**Calculated maximum atomic spin moment and maximum gap near the Fermi level for point defects in crystals that contain oxygen**

For 20 point defects in crystals that contain oxygen I calculated the maximum atomic spin moment and maximum gap near the Fermi level with PBE+D3, using CP2K. The results are in the table. The geometries come from an earlier relaxation with PBEsol.

```
crystal     crystal structure                                             defect  max. spin moment of an atom (μB)  max. gap near the Fermi level (eV)
GeO2                 P4_2/mnm                          P-doped, cell of 24 atoms                               0.9                               0.430
GaInO3                     Cm         In vacancy (4-fold site), cell of 29 atoms                               0.9                               0.860
CaMgSi2O6                C2/c                         Bi-doped, cell of 40 atoms                               0.9                               3.679
Si2N2O                 Cmc2_1                       Si vacancy, cell of 29 atoms                               0.9                               4.048
SnSiO4                     P2                                            4.17% N                               0.8                               1.441
ZnAl2O4                spinel                   H interstitial, cell of 29 atoms                               0.7                               1.236
Al2GaInO6                  Cm                          P-doped, cell of 30 atoms                               0.6                               1.184
Al2O3                    R-3c                         Ge-doped, cell of 40 atoms                               0.6                               3.430
Mg4ZnO5                  Immm                          N-doped, cell of 50 atoms                               0.6                               2.658
AlGaO3                    R32                       Ga vacancy, cell of 39 atoms                               0.5                               3.656
Ga2O3                    R-3c                       Ga vacancy, cell of 39 atoms                               0.5                               2.432
CaIn2O4                spinel                       Ca vacancy, cell of 27 atoms                               0.5                               1.720
InGaZnO4                  R3m                       Zn vacancy, cell of 27 atoms                               0.5                               1.355
SiO2                 P4_12_12                         Sb-doped, cell of 24 atoms                               0.5                               3.101
AlInO3                    R3c                         Pb-doped, cell of 40 atoms                               0.4                               1.416
CdHClO                 P6_3mc                         Ag-doped, cell of 32 atoms                               0.4                               1.559
La3Al3N2O6                 Cm         Al vacancy (3-fold site), cell of 27 atoms                               0.4                               2.346
MgCdSn2O6                  R3  Cd-on-Sn antisite (site 2 of 2), cell of 40 atoms                               0.3                               1.302
LiAlSn2O6                  R3                       Li vacancy, cell of 39 atoms                               0.2                               2.264
AlGaIn2O6                  R3                         Cd-doped, cell of 40 atoms                               0.1                               2.012
```

The maximum gap near the Fermi level and the maximum atomic spin moment do not appear to be related in any clear way here. SnSiO4 with 4.17% N and Pb-doped AlInO3 have nearly the same maximum gap near the Fermi level (1.441 eV and 1.416 eV) but clearly different maximum atomic spin moments: 0.8 μB and 0.4 μB.